## Crystals that contain sulfur: minimum direct gaps

I run LDA calculations in VASP for 11 crystals that contain sulfur, and the table shows the resulting minimum direct gaps. I relaxed the crystal structures beforehand with r2SCAN, a different method from the one behind these values. Unlike the other columns, the mean atomic mass follows directly from the formula.

```
crystal,minimum direct gap (eV),mean atomic mass (u)
KCSN (Pbcm),4.0,24.29
Cu2B2SeS3 (C2),1.5,40.48
Mg2Zn2SeS3 (P3m1),1.7,44.32
Mg2Zn2CdS5 (Imm2),1.9,45.21
PbSO3 (P2_1/m),3.2,57.45
BeCdSeS (Pmm2),1.4,58.11
Zn2SeS (P3m1),1.3,60.45
La2SO2 (P-3m1),3.0,68.38
HfSnS4 (Imma),0.3,70.91
BeHg2S3 (Imm2),0.4,84.40
AgHgSI (Pmma),1.1,116.86
```

- The minimum direct gap ranges from 0.3 eV for HfSnS4 up to 4.0 eV for KCSN.
- I see a tendency for the mean atomic mass to be lower in crystals whose minimum direct gap is larger.
- PbSO3 and Cu2B2SeS3 go against this: PbSO3 has the larger minimum direct gap (3.2 eV against 1.5 eV), yet its mean atomic mass is higher, 57.45 u against 40.48 u.